The table lists the densities of states near the Fermi level of 10 crystals of space group Pnma, which we calculate with r2SCAN+rVV10 in VASP 6.6.1. A relaxation with r2SCAN precedes these calculations and fixes the structures. The mean atomic mass does not come from the calculations but follows from the formula.

```
crystal  mean atomic mass (u)  DOS within 0.2 eV of the Fermi level (states/eV per atom)
RhGe                    87.77                                                      0.449
GaRu                    85.40                                                      0.956
NiSi                    43.39                                                      0.265
NiGe                    65.66                                                      0.305
WP                     107.41                                                      0.368
LaSi                    83.50                                                      0.826
TiSi                    37.98                                                      0.275
PtSi                   111.58                                                      0.226
GaCd                    91.07                                                      0.335
GaAu                   133.35                                                      0.220
```

The density of states near the Fermi level reaches its maximum for GaRu (0.956 states/eV per atom) and its minimum for GaAu (0.220 states/eV per atom). In this table, the mean atomic mass and the density of states near the Fermi level show no clear relation.